The table lists longitudinal speed of sound, volume per atom and density for 13 crystals that contain silicon. All values were calculated with MACE-MPA-0 in MACE.

```
crystal              structure  longitudinal speed of sound (km/s)  volume per atom (Å³)  density (g/cm³)
Pd3PtSi8                  C2/m                                 5.8                16.157             6.33
PdPtSiGe                Pmc2_1                                 4.5                15.781            10.58
CoNiPdSi6                 Imm2                                 6.2                14.142             5.12
Si6SnC                     R3m                                 5.8                18.906             3.29
SrSiO3        cubic perovskite                                 8.6                10.069             5.40
NiIrSi4                   R-3m                                 5.6                14.554             6.91
WSiGe                     C2/m                                 6.4                14.347            10.98
Ti5NiSi2B                 Amm2                                 7.4                13.845             4.86
Si5Sn2Pb                  Cmm2                                 4.2                26.060             4.66
ZrTaVSi6                    P2                                 7.5                14.523             6.25
HfTaNbSi6                   P2                                 7.0                15.064             7.60
Ti4Ni3IrSi4                 Pm                                 6.4                13.629             6.82
Ta2Mo2Si5Ge3              Amm2                                 6.6                14.571             8.66
```

The longitudinal speed of sound ranges from 4.2 km/s for Si5Sn2Pb to 8.6 km/s for SrSiO3. Where the longitudinal speed of sound is higher, the volume per atom is usually smaller. Against this trend, the volume per atom of ZrTaVSi6 (14.523 Å³) is larger than that of Ti4Ni3IrSi4 (13.629 Å³), even though the longitudinal speed of sound of ZrTaVSi6 (7.5 km/s) is higher than that of Ti4Ni3IrSi4 (6.4 km/s). A mean longitudinal speed of sound of 5.5 km/s is found for the 3 crystals that contain palladium, against 6.5 km/s for the rest.